## The band gaps of some crystals of space group R3c

Below are 13 crystals of space group R3c. Their band gaps come from calculations with WC in Quantum ESPRESSO 7.5. Before these calculations, the structures had been relaxed with a different method, PBEsol. We did not calculate the mean atomic mass. It comes directly from the formula of each crystal.

| crystal | band gap (eV) | mean atomic mass (u) |
|---|---|---|
| MnPtO3 | 0.000 | 59.6 |
| Ag3AsS3 | 0.795 | 70.7 |
| BiFeO3 | 0.000 | 62.6 |
| MnFeO3 | 0.000 | 31.8 |
| ScInO3 | 2.795 | 41.6 |
| ZnSnO3 | 1.181 | 46.4 |
| TiFeO3 | 0.000 | 30.3 |
| ScFeO3 | 0.000 | 29.8 |
| LiNbO3 | 3.488 | 29.6 |
| CdSnO3 | 0.676 | 55.8 |
| YGaO3 | 3.759 | 41.3 |
| MnSnO3 | 0.000 | 44.3 |
| AlInO3 | 2.384 | 38.0 |

ScFeO3 and LiNbO3 have almost the same mean atomic mass, 29.8 u and 29.6 u. But their band gap is clearly different: 0.000 eV for ScFeO3 and 3.488 eV for LiNbO3. There is no clear trend between mean atomic mass and band gap in this set of crystals. Taking only the 4 crystals that contain iron, the mean band gap is 0.000 eV. Taking all the others, it is 1.675 eV.